# Calculated values of ionisation energy and minimum direct gap for films with (11-20) faces

The following table contains calculated ionisation energy and minimum direct gap for 9 films with (11-20) faces. The calculations were done with PBEsol in VASP 6.6.1. Before these calculations, I relaxed all structures with r2SCAN.

| crystal | crystal structure | film | ionisation energy (eV) | minimum direct gap (eV) |
|---|---|---|---|---|
| PbSbAsO6(11-20) | P312 | 10.4 Å | 7.16 | 2.6 |
| LiTaO3(11-20) | R3c | 10.4 Å | 6.84 | 3.5 |
| Si2GeSn(11-20) | P3m1 | 4.1 Å, H-capped | 5.45 | 2.8 |
| MgS2(11-20) | R-3m | 21.9 Å | 5.10 | 1.1 |
| AlBPN(11-20) | P3m1 | 9.5 Å | 5.05 | 1.6 |
| Ga2SbAs(11-20) | P3m1 | 10.6 Å | 4.85 | 0.8 |
| Si5Sn(11-20) | P3m1 | 8.0 Å, H-capped | 4.66 | 1.1 |
| ScInN2(11-20) | P3m1 | 3.6 Å | 4.52 | 1.7 |
| Rb2PtC2(11-20) | P-3m1 | 11.0 Å | 2.06 | 0.8 |

The minimum direct gap and the ionisation energy mostly rise together in this table: a larger minimum direct gap usually goes with a higher ionisation energy. The tendency does not hold for ScInN2(11-20) and MgS2(11-20). The minimum direct gap of ScInN2(11-20) is larger (1.7 eV, against 1.1 eV for MgS2(11-20)). Its ionisation energy is lower (4.52 eV, against 5.10 eV).